**Density, band gap and lattice parameter a of crystals of space group R3m that contain arsenic from calculation**

Using VASP 6.6.1 with PBE+rVV10L, we calculated the density, band gap and lattice parameter a of 7 crystals of space group R3m that contain arsenic, and the results are collected in the table. The mean atomic mass needs no calculation beyond the formula itself.

| crystal | density (g/cm³) | mean atomic mass (u) | band gap (eV) | a (Å) |
|---|---|---|---|---|
| AlBAsN | 4.184 | 31.68 | 0.3 | 3.27 |
| GaAlAs2 | 4.374 | 61.64 | 0.7 | 4.05 |
| Al2Ga3As5 | 4.524 | 63.77 | 0.6 | 4.05 |
| NiAgAsCl | 6.323 | 69.23 | 0.0 | 3.32 |
| Zn2AsBr | 4.571 | 71.40 | 0.0 | 4.16 |
| ZnGeAs2 | 5.111 | 71.96 | 0.0 | 4.06 |
| In2SbAs | 5.452 | 106.58 | 0.0 | 4.51 |

As a rule, though not always, the entries with a larger lattice parameter a also show a higher mean atomic mass. Consider GaAlAs2 and NiAgAsCl. Although the lattice parameter a of GaAlAs2 is larger (4.05 Å against 3.32 Å), its mean atomic mass is lower: 61.64 u against 69.23 u. Among all entries, In2SbAs shows the largest lattice parameter a (4.51 Å) and AlBAsN the smallest (3.27 Å).